Each row is one of 9 crystals of four elements. The columns give the bulk modulus and formation energy. These are calculated values (PET-OMat-S, UPET).

```
crystal,structure,bulk modulus (GPa),formation energy (eV/atom)
SrCa2AsBr3,P4/mmm,32,-1.8736
Zr2Hf3CrN6,P2/m,247,-1.5621
MgHg3SeS3,R3m,48,-0.4507
TaW2CN2,Amm2,355,-0.4456
NiPd2IrGe2,P4/nmm,159,-0.3286
FeCoSiGe,P2_1,177,-0.3219
Y3TiCd5Si6,P31m,69,-0.2569
ZrCo2SnH6,Amm2,90,-0.0721
CuAgAuSn,Pmmm,89,0.0062
```

Of all crystals in the table, TaW2CN2 has the highest bulk modulus (355 GPa). SrCa2AsBr3 has the lowest bulk modulus (32 GPa). In this table, bulk modulus and formation energy show no clear relation.